# Screening results: elastic constant C12, mean nearest-neighbour distance, Young's modulus and elastic constant C13 for crystals of four elements

This table brings together the elastic constant C12, mean nearest-neighbour distance, Young's modulus and elastic constant C13 of 7 crystals of four elements. The numbers come from calculations with SevenNet-l3i5 in SevenNet 0.13.0.

```
crystal       structure  C12 (GPa)  mean nearest-neighbour distance (Å)  Young's modulus (GPa)  C13 (GPa)
Ti2Al5Co2Rh5       P4mm      179.3                                 2.57                 142.14      190.2
Mn3Ni3AsP2          P-6      128.2                                 2.29                 153.87      128.3
Sr3MgNb2O9        P-3m1       90.1                                 2.16                 166.98       82.7
TaNbW5Mo            R3m      230.5                                 2.74                 194.66      219.7
TaNb2Co7Mo3         R3m      179.6                                 2.48                 200.90      178.5
Ba2HfNbO6        P4/mmm       94.5                                 2.26                 208.62       92.5
Hf2Ta3NbN6        P-6m2      192.1                                 2.22                 361.15      201.6
```

At the top of the range, the elastic constant C12 of TaNbW5Mo is highest, at 230.5 GPa. At the bottom sits Sr3MgNb2O9, with 90.1 GPa. Sorting the table by elastic constant C12 shows that the elastic constant C13 mostly increases along with it, in the sense that a higher elastic constant C12 tends to go with a higher elastic constant C13. Not every crystal fits, though. TaNb2Co7Mo3 has an elastic constant C12 of 179.6 GPa against 179.3 GPa for Ti2Al5Co2Rh5, but its elastic constant C13, at 178.5 GPa, is lower than the 190.2 GPa of Ti2Al5Co2Rh5. Of all the crystals, 3 contain tantalum. Their mean elastic constant C12 is 200.7 GPa, against 123.0 GPa for the remaining ones.